# Survey of films with (100) faces with respect to band gap and ionisation energy

Listed below are 18 films with (100) faces together with their band gap and ionisation energy. Each value is the result of a PBE+D3(BJ) calculation performed in CP2K 2026.2. Prior to these calculations, all structures were relaxed with PBEsol.

| crystal | crystal structure | film | band gap (eV) | ionisation energy (eV) |
|---|---|---|---|---|
| CuSbS2(100) | Pnma | 9.0 Å | 0.339 | 5.05 |
| K2HgO2(100) | I4/mmm | 5.8 Å | 0.472 | 3.02 |
| Si2GeC(100) | Pmn2_1 | 6.6 Å | 0.529 | 4.83 |
| KAgTe(100) | P4/nmm | 11.8 Å | 0.683 | 3.27 |
| GaCu2BS4(100) | I-4 | 10.2 Å | 0.989 | 5.44 |
| GaIn2As3(100) | I-4m2 | 4.2 Å | 1.147 | 5.01 |
| Ga3In2As4P(100) | I-4m2 | 4.1 Å | 1.272 | 5.10 |
| Ga2InN3(100) | Cmc2_1 | 9.9 Å | 1.275 | 6.06 |
| Al3AsP2(100) | Imm2 | 7.8 Å | 1.333 | 5.80 |
| MgZn5O6(100) | C2 | 9.7 Å | 1.527 | 6.13 |
| Bi2SeO2(100) | I4/mmm | 3.9 Å | 1.558 | 4.95 |
| In5As2P3(100) | I-4m2 | 4.2 Å | 1.656 | 5.30 |
| Zn2HgSe3(100) | Imm2 | 4.1 Å | 1.874 | 5.58 |
| GeO2(100) | rutile | 11.1 Å | 2.062 | 8.31 |
| GaAlN2(100) | Pmn2_1 | 9.4 Å | 2.505 | 5.92 |
| Mg2Sn3O8(100) | C2/m | 4.9 Å | 2.723 | 6.05 |
| Mg3Se2S(100) | I-4m2 | 4.1 Å | 3.280 | 6.18 |
| SrCa2F6(100) | I4/mmm | 7.8 Å | 5.797 | 6.69 |

As a rule, the crystals whose band gap is larger are also those whose ionisation energy is higher. The tendency is not without exceptions. The tendency does not hold for Bi2SeO2(100) and GaCu2BS4(100): with 1.558 eV the band gap of Bi2SeO2(100) is larger than the 0.989 eV of GaCu2BS4(100), while the ionisation energy of Bi2SeO2(100), 4.95 eV, is lower than that of GaCu2BS4(100), 5.44 eV. At the two ends of the range in ionisation energy are K2HgO2(100), with 3.02 eV, and GeO2(100), with 8.31 eV.